## Net spin moment per atom and density of crystals that contain oxygen

The entries in the table are the net spin moment per atom and density of 10 crystals that contain oxygen, computed with rev-vdW-DF2 in VASP. No calculation enters the mean atomic mass. It follows from the formula of each crystal.

| crystal | mean atomic mass (u) | net moment per atom (μB) | density (g/cm³) |
|---|---|---|---|
| FePbCO2 (P4/mmm) | 61 | 0.31 | 8.683 |
| TaVO4 (P-4m2) | 49 | 0.33 | 8.181 |
| MnBiSO2 (Pmm2) | 66 | 0.00 | 7.549 |
| TiMnPbO4 (I4mm) | 53 | 0.43 | 7.005 |
| Ba2CaOsO6 (Fm-3m) | 60 | 0.18 | 6.795 |
| ZnFeO2 (P4/mmm) | 38 | 0.74 | 6.252 |
| Mn2Ge2O5 (P-3m1) | 37 | 0.63 | 5.271 |
| Sr2FeClO3 (P4/nmm) | 45 | 0.60 | 4.783 |
| CaFeCO2 (P4/mmm) | 28 | 0.30 | 4.232 |
| VClO (P2/c) | 34 | 0.00 | 3.676 |

The 4 crystals that contain iron have a mean net spin moment per atom of 0.49 μB, compared with 0.26 μB for the rest. Between the mean atomic mass and the net spin moment per atom there is no clear relation in this table.